The table below lists the elastic constant C11 and estimated Vickers hardness of 8 crystals of space group P3m1. All values were calculated with PBE in Quantum ESPRESSO 7.5.

\begin{tabular}{lrr}
\hline
crystal & C11 (GPa) & estimated Vickers hardness (GPa) \\
\hline
GaAlAs2 & 122 & 6 \\
B3SbAsP & 280 & 17 \\
GaInP2 & 114 & 6 \\
GaInN2 & 234 & 11 \\
AlGaInP3 & 133 & 6 \\
GaIn2Sb3 & 68 & 3 \\
AlGaInSb3 & 79 & 4 \\
AlGaInAs3 & 106 & 5 \\
\hline
\end{tabular}

The elastic constant C11 and the estimated Vickers hardness tend to go together here. Where the elastic constant C11 is higher, the estimated Vickers hardness is mostly higher as well. For the 4 crystals that contain aluminium, the mean estimated Vickers hardness comes to 5 GPa. The remaining crystals give a mean of 9 GPa. Among these crystals the estimated Vickers hardness is highest for B3SbAsP and lowest for GaIn2Sb3, with values of 17 GPa and 3 GPa.